Results for crystals of space group P-43m: formation energy, volume per atom, minimum direct gap and elastic constant C44

For 11 crystals of space group P-43m, the formation energy, volume per atom, minimum direct gap and elastic constant C44 were calculated with r2SCAN using GPAW 26.7.0, and the results are given below.

| crystal | formation energy (eV/atom) | volume per atom (Å³) | minimum direct gap (eV) | C44 (GPa) |
|---|---|---|---|---|
| Si3Bi4 | 0.30 | 31.311 | 0.35 | 24.22 |
| In4SbP3 | −0.31 | 27.798 | 0.35 | 40.18 |
| Ga4SbAs3 | −0.38 | 24.294 | 0.48 | 54.04 |
| Si7Ge | 0.01 | 20.520 | 0.60 | 79.52 |
| Si3Ge5 | 0.02 | 21.786 | 0.75 | 73.36 |
| Si3As4 | −0.05 | 21.652 | 0.76 | 57.38 |
| SiGe7 | 0.01 | 22.528 | 0.76 | 69.13 |
| Al4SbAs3 | −0.52 | 24.468 | 1.13 | 52.69 |
| ZnCd3Te4 | −0.56 | 33.190 | 1.29 | 22.80 |
| Zn4TeSe3 | −0.76 | 23.978 | 1.62 | 39.81 |
| Al4As3P | −0.66 | 22.332 | 1.71 | 60.05 |

Elastic constant C44 and volume per atom tended to move in opposite directions: where the elastic constant C44 was higher, the volume per atom was mostly smaller. One exception was SiGe7: its elastic constant C44 was higher than that of Si3As4 (69.13 GPa against 57.38 GPa), yet its volume per atom was larger (22.528 Å³ against 21.652 Å³). At 79.52 GPa, Si7Ge showed the highest elastic constant C44 of the table. ZnCd3Te4 showed the lowest elastic constant C44, at 22.80 GPa.